## Crystals that contain oxygen compared by shear modulus and maximum zone-centre phonon frequency without LO shift

The table below lists 8 crystals that contain oxygen with their shear modulus and maximum zone-centre phonon frequency without LO shift, all calculated with MACE-MPA-0+D3(BJ) in MACE. Not every crystal here is known to be makeable. Calculations like these cannot show that, and some exist only on paper.

| crystal | structure | shear modulus (GPa) | max. phonon at Γ, no LO shift (cm⁻¹) |
|---|---|---|---|
| Y4As2O3 | P-6m2 | 20.71 | 495.2 |
| MgZn5O6 | Cm | 39.86 | 565.6 |
| Sc2HfSiO7 | Cm | 42.92 | 987.1 |
| Zr4BiSb3O14 | R-3m | 72.61 | 740.5 |
| Ca2ScBiO6 | R-3 | 64.62 | 685.9 |
| ZnSnO3 | P2/c | 40.82 | 630.6 |
| Mg3Zn2CdO6 | P3m1 | 37.06 | 602.1 |
| GdGa3O6 | Cm | 42.46 | 686.1 |

Of all the crystals listed, Zr4BiSb3O14 has the highest shear modulus at 72.61 GPa, while Y4As2O3 has the lowest at 20.71 GPa. The shear modulus and the maximum zone-centre phonon frequency without LO shift mostly move together here. A crystal with a higher shear modulus usually also has a higher maximum zone-centre phonon frequency without LO shift.

For MgZn5O6 against Mg3Zn2CdO6 it works the other way: the higher shear modulus belongs to MgZn5O6 (39.86 GPa against 37.06 GPa), but the maximum zone-centre phonon frequency without LO shift of MgZn5O6 is lower (565.6 cm⁻¹ against 602.1 cm⁻¹). With shear moduli of 42.92 GPa and 42.46 GPa, Sc2HfSiO7 and GdGa3O6 are almost level, but the maximum zone-centre phonon frequency without LO shift separates them clearly: 987.1 cm⁻¹ against 686.1 cm⁻¹.